Table of density of states near the Fermi level and defect formation energy for point defects in crystals that contain iridium

The table holds calculated density of states near the Fermi level and defect formation energy for 15 point defects in crystals that contain iridium. The method was PBEsol, and the program was VASP 6.6.1.

```json
[
  {"crystal": "PdPtIr2Si4", "crystal structure": "Pm", "defect": "Pd interstitial, cell of 33 atoms", "DOS within 0.4 eV of the Fermi level (states/eV per atom)": 0.191, "defect formation energy (eV)": 2.50},
  {"crystal": "CoNiIrSi6", "crystal structure": "Imm2", "defect": "Co interstitial, cell of 37 atoms", "DOS within 0.4 eV of the Fermi level (states/eV per atom)": 0.246, "defect formation energy (eV)": -0.21},
  {"crystal": "NiIrSi2", "crystal structure": "Pmm2", "defect": "Ir vacancy, cell of 31 atoms", "DOS within 0.4 eV of the Fermi level (states/eV per atom)": 0.268, "defect formation energy (eV)": 1.94},
  {"crystal": "Al2CoIr", "crystal structure": "P4/mmm", "defect": "Ir-on-Co antisite, cell of 32 atoms", "DOS within 0.4 eV of the Fermi level (states/eV per atom)": 0.299, "defect formation energy (eV)": -0.58},
  {"crystal": "CoIrSi4", "crystal structure": "R-3m", "defect": "Co interstitial, cell of 25 atoms", "DOS within 0.4 eV of the Fermi level (states/eV per atom)": 0.339, "defect formation energy (eV)": -0.26},
  {"crystal": "AlCuIr", "crystal structure": "Pmmm", "defect": "Ir vacancy, cell of 23 atoms", "DOS within 0.4 eV of the Fermi level (states/eV per atom)": 0.379, "defect formation energy (eV)": 2.29},
  {"crystal": "Al4CuIr", "crystal structure": "I422", "defect": "Cu vacancy, cell of 23 atoms", "DOS within 0.4 eV of the Fermi level (states/eV per atom)": 0.419, "defect formation energy (eV)": 1.12},
  {"crystal": "MgIr2Si", "crystal structure": "Heusler", "defect": "Ir-on-Mg antisite, cell of 32 atoms", "DOS within 0.4 eV of the Fermi level (states/eV per atom)": 0.422, "defect formation energy (eV)": 3.03},
  {"crystal": "MnIrSb", "crystal structure": "half-Heusler", "defect": "Ir-on-Mn antisite, cell of 24 atoms", "DOS within 0.4 eV of the Fermi level (states/eV per atom)": 0.491, "defect formation energy (eV)": 0.99},
  {"crystal": "TiIrO4", "crystal structure": "Cmmm", "defect": "Ir vacancy, cell of 23 atoms", "DOS within 0.4 eV of the Fermi level (states/eV per atom)": 0.514, "defect formation energy (eV)": 3.41},
  {"crystal": "Ti3IrSi4", "crystal structure": "Pm", "defect": "Ti vacancy (site 2 of 3), cell of 31 atoms", "DOS within 0.4 eV of the Fermi level (states/eV per atom)": 0.515, "defect formation energy (eV)": 1.64},
  {"crystal": "HfIr3", "crystal structure": "Cu3Au type", "defect": "O interstitial, cell of 33 atoms", "DOS within 0.4 eV of the Fermi level (states/eV per atom)": 0.634, "defect formation energy (eV)": 0.49},
  {"crystal": "Ir5Ru3", "crystal structure": "Amm2", "defect": "Ru vacancy (site 2 of 3), cell of 31 atoms", "DOS within 0.4 eV of the Fermi level (states/eV per atom)": 0.988, "defect formation energy (eV)": 1.93},
  {"crystal": "PtIrMo6", "crystal structure": "Pm-3", "defect": "Mo vacancy, cell of 31 atoms", "DOS within 0.4 eV of the Fermi level (states/eV per atom)": 1.034, "defect formation energy (eV)": 2.41},
  {"crystal": "Pt7Ir", "crystal structure": "Cmmm", "defect": "Ir vacancy, cell of 31 atoms", "DOS within 0.4 eV of the Fermi level (states/eV per atom)": 1.445, "defect formation energy (eV)": 0.87}
]
```

Sort the crystals by defect formation energy. The density of states near the Fermi level then rises and falls without a clear trend. Split the table in two. The 3 crystals that contain cobalt have a mean defect formation energy of -0.35 eV. The rest have 1.89 eV.